# Comparing density of states near the Fermi level and defect formation energy across point defects in crystals that contain tantalum

The table below lists the density of states near the Fermi level and defect formation energy of 12 point defects in crystals that contain tantalum, and every value in it was calculated with PBEsol in VASP.

| crystal | crystal structure | defect | DOS within 0.4 eV of the Fermi level (states/eV per atom) | defect formation energy (eV) |
|---|---|---|---|---|
| TiTa2NbCo8 | P3m1 | Nb-on-Ta antisite (next to 12 Co, 1 Nb and 3 Ti), cell of 36 atoms | 1.4 | 0.17 |
| Ti2TaNbRu4 | R-3m | Ti-on-Nb antisite, cell of 32 atoms | 1.0 | −1.27 |
| ScTaGe2Te2 | P4mm | Te interstitial, cell of 25 atoms | 0.4 | 6.19 |
| TaVBe2B2 | P-6m2 | Ta-on-Be antisite, cell of 24 atoms | 0.4 | 6.91 |
| ZrTaN2 | P-6m2 | C interstitial, cell of 37 atoms | 0.3 | 5.06 |
| TaNbN2 | P-3m1 | Ta vacancy, cell of 35 atoms | 0.3 | 2.97 |
| TaNbC2 | R-3m | H interstitial, cell of 29 atoms | 0.3 | 1.64 |
| TiTa3C4 | Cmmm | Ti-on-Ta antisite (site 2 of 2), cell of 32 atoms | 0.3 | −0.74 |
| Zr2TaC3 | P-3m1 | Zr vacancy, cell of 23 atoms | 0.3 | 8.13 |
| Ta2WMoN4 | P3m1 | Ta vacancy (site 2 of 2), cell of 31 atoms | 0.3 | 1.27 |
| Zr3TaC4 | R-3m | H interstitial, cell of 33 atoms | 0.2 | 0.70 |
| TaBiSN2 | P-6m2 | S vacancy (6-fold site), cell of 29 atoms | 0.2 | 1.26 |

If we compare the defect formation energy with the density of states near the Fermi level, no clear pattern appears in these data. Reading down the column, we find that the defect formation energy is highest for the Zr vacancy in Zr2TaC3, at 8.13 eV, and lowest for the Ti-on-Nb antisite in Ti2TaNbRu4, at −1.27 eV. The defects considered are neutral, and each energy is given for atoms that are exchanged with the pure elements.